# A table of gap between filled and empty levels and maximum atomic spin moment for point defects in crystals that contain phosphorus

For 8 point defects in crystals that contain phosphorus, the gap between filled and empty levels and maximum atomic spin moment were computed with PBEsol in SIESTA 5.4.2, and the results appear in the table. The structures used here had first been relaxed with r2SCAN.

| crystal | crystal structure | defect | gap between filled and empty levels (eV) | max. spin moment of an atom (μB) |
|---|---|---|---|---|
| ZnSnP2 | I-42d | Mg-doped, cell of 40 atoms | 0.00 | 0.00 |
| Al2PN | R3m | P-on-Al antisite (4-fold site), cell of 28 atoms | 0.00 | 0.00 |
| MgSnP2 | I-42d | Sn vacancy, cell of 31 atoms | 0.00 | 0.39 |
| Ga4P3N | P-4m2 | P interstitial, cell of 33 atoms | 0.07 | 0.42 |
| InP | zinc blende | Hf-doped, cell of 32 atoms | 0.00 | 0.43 |
| K2BaMgP2O8 | P-3m1 | Sn-doped, cell of 42 atoms | 0.35 | 0.54 |
| TiPN3 | Amm2 | V-doped, cell of 30 atoms | 0.09 | 0.67 |
| GaP | zinc blende | V-doped, cell of 54 atoms | 0.51 | 1.79 |

Where the gap between filled and empty levels was larger, the maximum atomic spin moment was usually larger too. A counterexample came from the P interstitial in Ga4P3N and Hf-doped InP: with 0.07 eV the gap between filled and empty levels of the P interstitial in Ga4P3N was larger than the 0.00 eV of Hf-doped InP, but its maximum atomic spin moment of 0.42 μB was smaller than 0.43 μB.